**Formation energies for crystals that contain niobium**

This table holds calculated formation energies for 11 crystals that contain niobium. The method was PBE, and the program was GPAW 26.7.0. The column of mean atomic mass needs no calculation. The formula fixes it.

```
crystal	structure	formation energy (eV/atom)	mean atomic mass (u)
Nb6SnPb	Pm-3	-0.0462	110
NbWSi	P-62m	-0.4440	102
Cs4NbBiBr9Cl3	Cm	-1.4742	92
TaNb2P3	I4/mmm	-0.5905	77
Ta3Nb2VN6	Pm	-1.1233	72
NbCo8Mo3	P-4m2	-0.0173	71
TaNbO5	Imma	-2.7405	51
NbV2WO8	Pmmm	-2.2505	42
Sr2TiNbO6	P4/mmm	-3.0007	41
TaNbAl2O8	Immm	-2.7927	38
CaNb2O6	Fm-3m	-2.7727	36
```

In most cases, where the mean atomic mass is higher, the formation energy is higher. Cs4NbBiBr9Cl3 goes against this. Its mean atomic mass is higher than that of NbCo8Mo3 (92 u against 71 u). Yet its formation energy is lower (−1.4742 eV/atom against −0.0173 eV/atom). Mean formation energy: −2.7114 eV/atom for the 5 crystals that contain oxygen, −0.6159 eV/atom for the others.